**Table of maximum gap near the Fermi level and maximum atomic spin moment for point defects in crystals that contain lead**

Calculated values (HSE06, VASP) of the maximum gap near the Fermi level and maximum atomic spin moment for 12 point defects in crystals that contain lead follow. Relaxation of the structures was done first, with r2SCAN.

```
crystal     crystal structure                                             defect  max. gap near the Fermi level (eV)  max. spin moment of an atom (μB)
WPbO4                   P2_13                          V-doped, cell of 24 atoms                               4.426                             0.424
PbCl2                    Pnma                         Tl-doped, cell of 24 atoms                               3.108                             0.366
GaPbBO4                  Pnma                       Ga vacancy, cell of 27 atoms                               2.487                             0.659
PbTiO3                   P4mm                         Te-doped, cell of 40 atoms                               2.432                             0.288
ZrTiPb2O6                Pmm2                                            8.33% F                               1.710                             0.862
SnPb3O6                   R-3                                           8.33% In                               1.540                             0.099
PbTe                rock salt                          V-doped, cell of 32 atoms                               1.364                             2.686
PbS                 rock salt                         Mn-doped, cell of 32 atoms                               0.867                             4.536
Pb2TeS                   R-3m                                           14.3% As                               0.700                             0.066
PbO2                     Pbcn                         Ga-doped, cell of 24 atoms                               0.554                             0.449
PbSe2                  I4/mcm                                            12.5% V                               0.414                             2.382
SnPb4TeSe4                R3m  Se-on-Pb antisite (site 3 of 4), cell of 30 atoms                               0.299                             0.635
```

The largest maximum gap near the Fermi level in the table belongs to V-doped WPbO4 (4.426 eV), the smallest to the Se-on-Pb antisite in SnPb4TeSe4 (0.299 eV). Maximum atomic spin moment does not follow maximum gap near the Fermi level in any clear way across these crystals.